Values of density and mean nearest-neighbour distance for crystals that contain scandium

For 9 crystals that contain scandium, the table gives the density and mean nearest-neighbour distance as calculated with r2SCAN+SOC in VASP. Only the mean atomic mass is taken directly from the formula.

| crystal | structure | density (g/cm³) | mean atomic mass (u) | mean nearest-neighbour distance (Å) |
|---|---|---|---|---|
| ScIn3 | Cu3Au type | 7.12 | 97.4 | 3.18 |
| ScAg | CsCl type | 6.36 | 76.4 | 2.96 |
| ScRu | CsCl type | 7.39 | 73.0 | 2.77 |
| Sc2AlInN4 | P4/mmm | 5.36 | 36.0 | 2.11 |
| MgSc | CsCl type | 2.47 | 34.6 | 3.12 |
| ScAl3 | Cu3Au type | 3.07 | 31.5 | 2.89 |
| Sc2AlGaN4 | P4/mmm | 4.88 | 30.3 | 2.14 |
| ScN | rock salt | 4.28 | 29.5 | 2.25 |
| ScF3 | ReO3 type | 2.56 | 25.5 | 2.02 |

- Where the mean atomic mass is higher, the mean nearest-neighbour distance is mostly larger too.
- An exception is ScRu: its mean atomic mass is higher than that of MgSc (73.0 u against 34.6 u), yet its mean nearest-neighbour distance is smaller (2.77 Å against 3.12 Å).
- At the extremes of mean nearest-neighbour distance stand ScIn3 with 3.18 Å and ScF3 with 2.02 Å.